**Calculated substitution energy and change in volume per atom for antimony-doped crystals**

The table covers 6 antimony-doped crystals. Its columns give the substitution energy and change in volume per atom, computed with PBE+D3(BJ) in CP2K.

```
crystal,crystal structure,defect,substitution energy (eV),change in volume (%)
Te,P3_121,"Sb-doped, cell of 27 atoms",-0.070,-0.61
SiSnC2,P3m1,"Sb-doped, cell of 32 atoms",1.729,-0.18
SnGeSiC,R3m,"Sb-doped, cell of 28 atoms",1.419,0.92
MgHgSe2,P-4m2,"Sb-doped, cell of 32 atoms",2.312,1.29
Al4AsP3,R3m,"Sb-doped, cell of 32 atoms",1.177,1.61
Ge3Sn,P3m1,"Sb-doped, cell of 36 atoms",0.489,1.73
```

Sb-doped MgHgSe2 has the highest substitution energy in the table, at 2.312 eV. Sb-doped Te has the lowest substitution energy, at −0.070 eV. Do not look for a pattern between substitution energy and change in volume per atom here. The table shows none.

Each defect carries no charge. The energies assume atoms are exchanged with the pure elements.